# Crystals with the cubic perovskite structure: density and lattice parameter a

Listed here are 9 crystals with the cubic perovskite structure with their density and lattice parameter a. The values come from calculations with PBEsol+D3, run in GPAW 26.7.0. Only the formula is needed for the mean atomic mass, which is therefore not a result of the calculations.

| crystal | density (g/cm³) | mean atomic mass (u) | a (Å) |
|---|---|---|---|
| HfPbO3 | 10.4 | 87 | 4.11 |
| BaTaO3 | 9.1 | 73 | 4.06 |
| BaPbO3 | 8.4 | 79 | 4.26 |
| PbZrO3 | 8.2 | 69 | 4.12 |
| SrNbO3 | 5.9 | 46 | 4.00 |
| SrFeO3 | 5.9 | 38 | 3.78 |
| CsPbBr3 | 4.9 | 116 | 5.80 |
| CsSnI3 | 4.7 | 126 | 6.07 |
| KAlO3 | 3.5 | 23 | 3.80 |

Crystals with a higher mean atomic mass tend to have a larger lattice parameter a as well. Compared with BaPbO3, HfPbO3 has a higher mean atomic mass, 87 u against 79 u. Even so, its lattice parameter a of 4.11 Å is smaller than that of BaPbO3, 4.26 Å. Of the crystals listed, CsSnI3 has the largest lattice parameter a, 6.07 Å, and SrFeO3 the smallest, 3.78 Å.